The following table holds calculated values. It gives the minimum direct gaps for 11 crystals with the zinc-blende structure. The calculations used HSE06 in the unnamed plane-wave code. All structures had already been relaxed with PBE. This is a different method from the one used for the values. The mean atomic mass is not a result of the calculations. It follows from the formula of each crystal.

```json
[
  {"crystal": "SiC", "minimum direct gap (eV)": 5.70, "mean atomic mass (u)": 20.05},
  {"crystal": "GaN", "minimum direct gap (eV)": 2.76, "mean atomic mass (u)": 41.87},
  {"crystal": "BAs", "minimum direct gap (eV)": 4.10, "mean atomic mass (u)": 42.87},
  {"crystal": "ZnS", "minimum direct gap (eV)": 3.23, "mean atomic mass (u)": 48.72},
  {"crystal": "GaP", "minimum direct gap (eV)": 2.54, "mean atomic mass (u)": 50.35},
  {"crystal": "AlAs", "minimum direct gap (eV)": 2.68, "mean atomic mass (u)": 50.95},
  {"crystal": "InN", "minimum direct gap (eV)": 0.35, "mean atomic mass (u)": 64.41},
  {"crystal": "InAs", "minimum direct gap (eV)": 0.16, "mean atomic mass (u)": 94.87},
  {"crystal": "GaSb", "minimum direct gap (eV)": 0.47, "mean atomic mass (u)": 95.74},
  {"crystal": "AgI", "minimum direct gap (eV)": 2.51, "mean atomic mass (u)": 117.39},
  {"crystal": "CdTe", "minimum direct gap (eV)": 1.46, "mean atomic mass (u)": 120.00}
]
```

The largest minimum direct gap belongs to SiC. The smallest minimum direct gap belongs to InAs. The table shows a tendency. The mean atomic mass mostly falls as the minimum direct gap grows. AgI and InN go against this tendency. The minimum direct gap of AgI is larger, at 2.51 eV against 0.35 eV. Yet its mean atomic mass is higher, at 117.39 u against 64.41 u. The comparison of CdTe with InAs also runs against the tendency. The minimum direct gap is 1.46 eV for CdTe and 0.16 eV for InAs, so it is larger for CdTe. The mean atomic mass is 120.00 u for CdTe and 94.87 u for InAs, so it is higher for CdTe. The minimum direct gap is almost equal for GaP (2.54 eV) and AgI (2.51 eV). The mean atomic mass is not. It is 50.35 u for GaP and 117.39 u for AgI.